## Calculated volume per atom, elastic constant C33 and density for crystals of space group I-4

Below are volume per atom, elastic constant C33 and density of 13 crystals of space group I-4. None of the values is measured. They were computed in SevenNet 0.13.0 with SevenNet-l3i5.

```
crystal	volume per atom (Å³)	C33 (GPa)	density (g/cm³)
ZnGaInTe4	33.272	38.0	5.4
NaCuRe2O8	15.416	41.9	5.3
LiSiBSe4	22.630	46.9	3.8
Ga2CuAuSe4	24.108	70.6	6.2
MgBeGe2As4	22.910	82.6	4.3
MgZnSiGeP4	20.984	92.8	3.1
Sc2CdO4	17.538	93.3	3.6
YMg4NbO8	14.691	102.2	3.3
Mg4NbInO8	14.169	102.7	3.6
Ga2CdGeN4	12.636	224.3	6.3
Si4PbC5	11.699	271.6	5.4
Si4SnC5	11.474	287.4	4.2
Si4GeC5	10.860	295.9	3.7
```

- Sorting by volume per atom roughly reverses the order by elastic constant C33. The crystals with a larger volume per atom mostly show a lower elastic constant C33.
- Compare MgBeGe2As4 with NaCuRe2O8. The volume per atom of MgBeGe2As4 is larger, at 22.910 Å³ against 15.416 Å³. The elastic constant C33 of MgBeGe2As4 is higher, at 82.6 GPa against 41.9 GPa. This breaks the trend.
- The series Si4GeC5 295.9 GPa, Si4SnC5 287.4 GPa, Si4PbC5 271.6 GPa changes one element, moving down its group. The elastic constant C33 decreases every time.